The following table contains 7 point defects in crystals that contain aluminium. For each, the change in volume per atom and substitution energy were computed with PBE in VASP.

| crystal | crystal structure | defect | change in volume (%) | substitution energy (eV) |
|---|---|---|---|---|
| Al2O3 | R-3 | Ce-doped, cell of 40 atoms | 8.701 | 1.59 |
| MgAlAu2 | P6_3/mmc | Sn-doped, cell of 32 atoms | 1.667 | 0.89 |
| Al3InC3 | P-6m2 | Tl-doped, cell of 28 atoms | 0.364 | 0.52 |
| NbAl10W | P312 | Si-doped, cell of 36 atoms | -0.538 | 0.17 |
| AlB2P3 | P3m1 | Si-doped, cell of 24 atoms | -1.759 | 0.69 |
| AlGa2Sb3 | P3m1 | Be-doped, cell of 24 atoms | -2.692 | 0.78 |
| LaYAl4 | F-43m | Zr-doped, cell of 24 atoms | -2.988 | 0.14 |

A higher substitution energy mostly goes together with a larger change in volume per atom in this table. One departure from the trend concerns Be-doped AlGa2Sb3 and Tl-doped Al3InC3. With a substitution energy of 0.78 eV, Be-doped AlGa2Sb3 lies above Tl-doped Al3InC3 at 0.52 eV, but its change in volume per atom, -2.692 %, is smaller than that of Tl-doped Al3InC3, 0.364 %. The highest substitution energy in the table belongs to Ce-doped Al2O3 (1.59 eV), the lowest to Zr-doped LaYAl4 (0.14 eV). All defects are treated as neutral, and their energies refer to atoms exchanged with the pure elements.